# Calculated outward shift of the neighbours and maximum shift of a host atom for titanium vacancies

The data cover 12 titanium vacancies. For each one the table gives the outward shift of the neighbours and maximum shift of a host atom. We calculated them with SevenNet-0, using SevenNet 0.13.0.

```
crystal	crystal structure	defect	mean outward shift of neighbours (Å)	max. shift of a host atom (Å)
Ti6Ga2C	P4/mmm	Ti vacancy (12-fold site), cell of 35 atoms	-0.03	0.24
Ti2Pt2SiGe	R3m	Ti vacancy (site 1 of 2), cell of 23 atoms	0.00	0.04
TiVO4	Pc	Ti vacancy, cell of 35 atoms	0.18	0.26
TiIrO4	Cmmm	Ti vacancy, cell of 23 atoms	0.15	0.20
TiSi	Pnma	Ti vacancy, cell of 31 atoms	-0.08	0.13
NaTiSi2O6	C2/c	Ti vacancy, cell of 39 atoms	0.17	0.68
ZrTiNO	R3m	Ti vacancy, cell of 27 atoms	0.17	0.21
BaTiO3	Amm2	Ti vacancy, cell of 29 atoms	0.25	0.38
TiMoN	P3m1	Ti vacancy, cell of 26 atoms	0.09	0.09
TiSi2	Fddd	Ti vacancy, cell of 35 atoms	-0.04	0.12
HfTiTe4	–	Ti vacancy, sheet, cell of 35 atoms	-0.03	0.24
HfTi2WO8	Cmm2	Ti vacancy (site 2 of 2), cell of 23 atoms	0.23	0.37
```

Sorting by maximum shift of a host atom roughly sorts by outward shift of the neighbours too. Crystals with a larger maximum shift of a host atom mostly have a larger outward shift of the neighbours. The Ti vacancy in TiSi is an exception. Its maximum shift of a host atom is larger than that of the Ti vacancy in Ti2Pt2SiGe (0.13 Å against 0.04 Å). Yet its outward shift of the neighbours is smaller: -0.08 Å against 0.00 Å. The Ti vacancy in Ti6Ga2C and the Ti vacancy in TiIrO4 are another exception. The Ti vacancy in Ti6Ga2C has the larger maximum shift of a host atom (0.24 Å against 0.20 Å), but its outward shift of the neighbours is smaller: -0.03 Å against 0.15 Å. The maximum shift of a host atom is largest for the Ti vacancy in NaTiSi2O6 and smallest for the Ti vacancy in Ti2Pt2SiGe. The values are 0.68 Å and 0.04 Å. Mean maximum shift of a host atom: 0.35 Å for the 6 crystals that contain oxygen, 0.14 Å for the others.